This table covers 9 crystals of three elements. Its columns hold the maximum atomic spin moments, which we obtain from rSCAN calculations in VASP 6.6.1. The structures come from an earlier relaxation with PBEsol. The formula fixes the mean atomic mass, so no calculation enters it.

| crystal | mean atomic mass (u) | max. spin moment of an atom (μB) |
|---|---|---|
| LaGdB12 (Fm-3m) | 30.42 | 6.70 |
| CsVCl3 (P6_3/mmc) | 58.04 | 2.62 |
| Mn2SiO4 (spinel) | 28.85 | 4.52 |
| CoIr3Ru2 (Amm2) | 139.62 | 1.80 |
| EuTiO3 (cubic perovskite) | 49.56 | 6.43 |
| CoCuRu (P3m1) | 74.52 | 1.87 |
| FePt2Mo (Pmmm) | 135.49 | 3.08 |
| MnFePd6 (P4/mmm) | 93.66 | 4.06 |
| FeCoPd2 (Heusler) | 81.90 | 3.31 |

We find the largest maximum atomic spin moment for LaGdB12, at 6.70 μB, and the smallest maximum atomic spin moment for CoIr3Ru2, at 1.80 μB. Where the mean atomic mass is higher, the maximum atomic spin moment tends to be smaller. MnFePd6 and CsVCl3 break the tendency. The mean atomic mass is higher for MnFePd6 (93.66 u, against 58.04 u), while the maximum atomic spin moment is larger for MnFePd6 (4.06 μB, against 2.62 μB). If we take the 3 crystals that contain cobalt, their maximum atomic spin moment averages 2.33 μB. The rest average 4.57 μB.